# Table of minimum direct gaps: crystals of space group P3m1 that contain germanium

Here we compare 9 crystals of space group P3m1 that contain germanium by their minimum direct gaps. The values are not measured but calculated, with LAK in VASP 6.6.1. The calculations use structures that had previously been relaxed with PBE. The mean atomic mass follows from the formula of each crystal and is not among the calculated results.

```
crystal      mean atomic mass (u)  minimum direct gap (eV)
Si5GeC6                        24                    3.996
Si3Ge2C5                       29                    4.064
Mg4GeSnO8                      30                    3.335
Si3Ge                          39                    1.335
SiGe                           50                    1.050
Si3Ge5                         56                    0.975
CdGePN                         58                    1.009
CdGeAsN                        68                    0.436
Ge2Sn4Te5Se                   111                    0.562
```

On the whole, the minimum direct gap is smaller where the mean atomic mass is higher, though the tendency is not without exceptions. Compare Si3Ge2C5 with Si5GeC6. The mean atomic mass of Si3Ge2C5 is 29 u, that of Si5GeC6 24 u, and yet the minimum direct gap of Si3Ge2C5 (4.064 eV) is larger than that of Si5GeC6 (3.996 eV). Of all the crystals listed, Si3Ge2C5 has the largest minimum direct gap (4.064 eV) and CdGeAsN the smallest (0.436 eV).